### Table of defect formation energy, outward shift of the neighbours and gap between filled and empty levels for point defects in crystals that contain oxygen

Listed are 11 point defects in crystals that contain oxygen. For each, defect formation energy, outward shift of the neighbours and gap between filled and empty levels were calculated with PBEsol, using VASP 6.6.1.

| crystal | crystal structure | defect | defect formation energy (eV) | mean outward shift of neighbours (Å) | gap between filled and empty levels (eV) |
|---|---|---|---|---|---|
| ScGaO3 | P6_3/mmc | Sc-on-Ga antisite, cell of 30 atoms | -4.75 | 0.08 | 2.41 |
| Zr3TiO8 | I-42m | Ti-on-Zr antisite (8-fold site), cell of 24 atoms | 2.30 | -0.07 | 2.39 |
| MgZnCdO3 | P3m1 | Zn-on-Mg antisite (site 1 of 2), cell of 36 atoms | 2.39 | 0.01 | 0.17 |
| MgPbO2 | P4/nmm | Pb-on-Mg antisite, cell of 32 atoms | 4.11 | 0.06 | 1.83 |
| Zn2Al3InO8 | Cm | O vacancy (site 5 of 8), cell of 27 atoms | 4.31 | -0.09 | 2.08 |
| Ca6SeSO4 | P-3m1 | Ca vacancy (next to 3 O and 3 S), cell of 35 atoms | 5.44 | 0.10 | 0.00 |
| ZnAl2O4 | spinel | O vacancy, cell of 27 atoms | 5.89 | -0.09 | 2.51 |
| Sr2TaAlO6 | Fm-3m | Sr vacancy, cell of 39 atoms | 8.60 | 0.07 | 0.00 |
| Sr2TaInO6 | C2/m | Sr vacancy, cell of 29 atoms | 9.12 | 0.29 | 0.00 |
| BaTiO3 | P4mm | Ti vacancy, cell of 39 atoms | 14.49 | 0.18 | 0.00 |
| BaSr2Ti3O9 | P-3m1 | Ti vacancy (site 1 of 2), cell of 29 atoms | 15.26 | 0.13 | 0.00 |

The 3 crystals that contain strontium have a mean gap between filled and empty levels of 0.00 eV. For the others, the mean is 1.42 eV. Crystals with a larger gap between filled and empty levels tend to have a smaller outward shift of the neighbours. The Sc-on-Ga antisite in ScGaO3 departs from the tendency relative to the Zn-on-Mg antisite in MgZnCdO3: gap between filled and empty levels 2.41 eV against 0.17 eV, outward shift of the neighbours 0.08 Å against 0.01 Å. Its outward shift of the neighbours is thus larger although its gap between filled and empty levels is larger.

The defects are neutral. Their energies refer to atoms exchanged with the pure elements.